# Single layers: calculated minimum direct gap and effective electron mass

Calculations with GLLB-SC in GPAW supplied the minimum direct gap and effective electron mass shown here for 10 single layers. All crystal structures had been relaxed with r2SCAN+D3(BJ) before these calculations.

| crystal | minimum direct gap (eV) | electron mass (mₑ) |
|---|---|---|
| MgCd2Cl6 | 6.94 | 0.60 |
| ScCl3 | 6.69 | 1.98 |
| SnO2 | 5.94 | 0.40 |
| GaS | 4.41 | 0.55 |
| Ga2SeS | 3.85 | 0.51 |
| GaSe | 3.42 | 0.17 |
| PtO2 | 3.41 | 2.06 |
| PtSnSe2S2 | 2.35 | 0.47 |
| GaTe | 2.33 | 0.32 |
| Hf2TiS6 | 1.44 | 0.60 |

Between minimum direct gap and effective electron mass, the table shows no evident link. Close in minimum direct gap, at 3.42 eV and 3.41 eV, the crystals GaSe and PtO2 still differ markedly in effective electron mass, with 0.17 mₑ and 2.06 mₑ.

Values of minimum direct gap range from 1.44 eV for Hf2TiS6 up to 6.94 eV for MgCd2Cl6. Splitting the table, the 4 crystals that contain sulfur average 3.01 eV in minimum direct gap, while the others average 4.79 eV.